Computed values of formation energy, density and mean nearest-neighbour distance for crystals of space group P3m1

Calculations with MACE-MPA-0 in MACE 0.3.16 yield the formation energy, density and mean nearest-neighbour distance of 9 crystals of space group P3m1, which the table collects. The column of mean atomic mass follows from the chemical formula and was not calculated.

```
crystal	formation energy (eV/atom)	mean atomic mass (u)	density (g/cm³)	mean nearest-neighbour distance (Å)
AlGaBN3	-0.739	24.9	4.4	1.738
KNa2Nb3O9	-2.578	33.9	4.2	2.050
NbVN	-0.838	52.6	7.2	2.062
NbCrW3N5	-0.441	76.6	12.9	2.131
Gd3Sc4InO12	-3.280	47.9	6.3	2.214
VGeSnC	0.606	63.6	5.8	2.217
In2PN	0.033	68.7	5.5	2.281
AgSbSO	-0.300	69.4	5.9	2.312
Co2Au4Pd3Sb3	0.113	132.5	10.9	2.603
```

The formation energy ranges from -3.280 eV/atom for Gd3Sc4InO12 to 0.606 eV/atom for VGeSnC. The mean nearest-neighbour distance and the formation energy mostly rise together: crystals with a larger mean nearest-neighbour distance usually show a higher formation energy. Gd3Sc4InO12 and AlGaBN3 go against this tendency: Gd3Sc4InO12 has the larger mean nearest-neighbour distance of the two (2.214 Å against 1.738 Å), yet its formation energy, -3.280 eV/atom, is lower than that of AlGaBN3, -0.739 eV/atom.